## Results for films that contain indium: mean nearest-neighbour distance, electron affinity and ionisation energy

The mean nearest-neighbour distance, electron affinity and ionisation energy of 12 films that contain indium were computed at the PBE level with CP2K. The table below collects the results.

| crystal | crystal structure | film | mean nearest-neighbour distance (Å) | electron affinity (eV) | ionisation energy (eV) |
|---|---|---|---|---|---|
| In2O3(0001) | R-3c | 7.3 Å | 2.1014 | 5.3 | 6.713 |
| AlIn2Cu3O6(100) | – | 14 Å, O at the surface | 1.8990 | 5.8 | 5.884 |
| InP(10-10) | wurtzite | 10.8 Å | 2.5455 | 4.3 | 5.303 |
| InN(10-10) | wurtzite | 9.2 Å | 2.1295 | 4.8 | 5.212 |
| AgInTe2(110) | I-42d | 9.3 Å | 2.7926 | 4.2 | 5.178 |
| GaIn2As2P(11-20) | P3m1 | 6.3 Å | 2.5245 | 4.5 | 5.086 |
| InBP2(11-20) | R3m | 7.3 Å | 2.0972 | 4.4 | 5.035 |
| AlIn2Cu3SeO5(100) | – | 14 Å, Se at the surface | 1.9643 | 4.9 | 4.963 |
| In3SbAsP(010) | Imm2 | 8.9 Å | 2.6596 | 4.1 | 4.650 |
| ScGaIn2N4(010) | – | 9 Å, Ga at the surface | 2.2252 | 4.4 | 4.555 |
| In3Sb2As(010) | Imm2 | 13.5 Å | 2.7527 | 4.3 | 4.544 |
| GaInSbAs(010) | Pmm2 | 11.0 Å | 2.6442 | 4.2 | 4.292 |

AlIn2Cu3O6(100) had the largest electron affinity in the table (5.8 eV), and In3SbAsP(010) had the smallest electron affinity (4.1 eV). As a tendency, the electron affinity was smaller for crystals with a larger mean nearest-neighbour distance. One exception was InN(10-10): its mean nearest-neighbour distance was larger than that of InBP2(11-20) (2.1295 Å against 2.0972 Å), yet its electron affinity was larger (4.8 eV against 4.4 eV). In3Sb2As(010) and GaInSbAs(010) formed a further exception: In3Sb2As(010) had the larger mean nearest-neighbour distance of the two (2.7527 Å against 2.6442 Å), yet its electron affinity of 4.3 eV was larger than the 4.2 eV of GaInSbAs(010).